**Films that contain vanadium: net spin moment per atom, work function and density of states near the Fermi level**

This covers 7 films that contain vanadium. For each one the table gives net spin moment per atom, work function and density of states near the Fermi level, calculated with WC in SIESTA. The structures were relaxed first, with PBEsol. These calculations used them as they were.

| crystal | crystal structure | film | net moment per atom (μB) | work function (eV) | DOS within 0.2 eV of the Fermi level (states/eV per atom) |
|---|---|---|---|---|---|
| VAlCo2(110) | Heusler | 8.0 Å | 0.03 | 4.60 | 0.827 |
| V5Se2O8(100) | – | 11 Å, Se at the surface | 0.35 | 5.31 | 0.468 |
| V5S2O8(100) | – | 11 Å, S at the surface | 0.33 | 5.83 | 0.443 |
| TiVO4(100) | P-42_1m | 4.6 Å | 0.16 | 5.08 | 0.358 |
| HfVO4(100) | P-42_1m | 4.7 Å | 0.17 | 4.65 | 0.454 |
| VO2(100) | – | 11 Å, O at the surface | 0.33 | 5.73 | 0.433 |
| V2FeRu(110) | P4/mmm | 8.3 Å | 0.12 | 4.45 | 1.076 |

If you sort by net spin moment per atom, the work function mostly rises along with it. A larger net spin moment per atom tends to mean a larger work function. V5Se2O8(100) and V5S2O8(100) go against this. V5Se2O8(100) has the larger net spin moment per atom of the two (0.35 μB against 0.33 μB), but its work function is smaller: 5.31 eV against 5.83 eV. Of all these crystals, V5Se2O8(100) has the largest net spin moment per atom and VAlCo2(110) the smallest. The values are 0.35 μB and 0.03 μB.